Below are the minimum direct gap and effective electron mass of 17 crystals that contain oxygen. They were calculated with PBE. The program was VASP 6.6.1. The geometries come from an earlier relaxation with PBEsol, a separate method. Unlike the other columns, the mean atomic mass does not come from the calculations. It is read off the formula.

```
crystal    structure  mean atomic mass (u)  minimum direct gap (eV)  electron mass (mₑ)
SiO2          I4/mmm                  20.0                     5.40               0.602
K2Si2O5       I4_1/a                  23.8                     4.54               0.520
KLaC2O6       Pmn2_1                  29.8                     3.95               1.905
Na4SnO4          P-1                  30.5                     2.23               0.385
ZnCdSi2O6         R3                  33.0                     3.24               0.319
KNaNb2O6          R3                  34.4                     2.25               0.692
InNi2AsO6         R3                  40.3                     0.44               0.298
YNbO4           P2/c                  41.0                     3.70               1.976
MgZn2CdO4       Amm2                  41.4                     0.76               0.190
LaAlO3          R-3c                  42.8                     4.07               0.850
GaInO3            Cm                  46.5                     1.33               0.185
YInO3            R3c                  50.3                     2.84               0.386
Sr2ZrHfO6       Pmm2                  54.1                     3.87               0.589
CdSnO3          C2/m                  55.8                     0.85               0.203
HfSnO4          Cmmm                  60.2                     2.39               0.339
Hf2SnO6        P-3m1                  63.5                     3.17               0.600
HfO2          Pca2_1                  70.2                     4.58               1.924
```

No crystal in the table has a minimum direct gap above that of SiO2, which is 5.40 eV. None has a minimum direct gap below that of InNi2AsO6, which is 0.44 eV. The table shows a tendency. The effective electron mass mostly grows with the minimum direct gap. SiO2 and YNbO4 go against this tendency. The minimum direct gap of SiO2 is larger, at 5.40 eV against 3.70 eV. Yet its effective electron mass is smaller, at 0.602 mₑ against 1.976 mₑ. Compare K2Si2O5 with HfO2. Their minimum direct gap is close, at 4.54 eV and 4.58 eV. Their effective electron mass is clearly different, at 0.520 mₑ and 1.924 mₑ.